Density of states near the Fermi level and formation energy for a set of crystals of space group Pmm2

The table below lists the density of states near the Fermi level and formation energy of 11 crystals of space group Pmm2, calculated with PBE in CP2K.

```
crystal    DOS within 0.2 eV of the Fermi level (states/eV per atom)  formation energy (eV/atom)
Nb3Al2Mo3                                                       0.95                     -0.2160
TaNbRhRu5                                                       1.09                     -0.2317
GaIn3BiP3                                                       0.08                     -0.1623
Nb3Al2W3                                                        0.91                     -0.1142
TaNbIrRu5                                                       1.07                     -0.2553
MoPC                                                            0.49                      0.6037
Nb3Al3Ru2                                                       0.58                     -0.3265
TaNbCoRu5                                                       1.15                     -0.1540
TaNbPtRu5                                                       0.95                     -0.3028
InAg5Sn2                                                        0.28                      0.0244
KYPt2P2                                                         0.40                     -0.8413
```

In terms of density of states near the Fermi level, TaNbCoRu5 comes out on top with 1.15 states/eV per atom, and GaIn3BiP3 at the bottom with 0.08 states/eV per atom. Within this table, density of states near the Fermi level cannot be predicted from formation energy in any evident way. A steady decrease in density of states near the Fermi level is seen when one element is replaced by the next one down its group: TaNbCoRu5 1.15 states/eV per atom, TaNbRhRu5 1.09 states/eV per atom, TaNbIrRu5 1.07 states/eV per atom.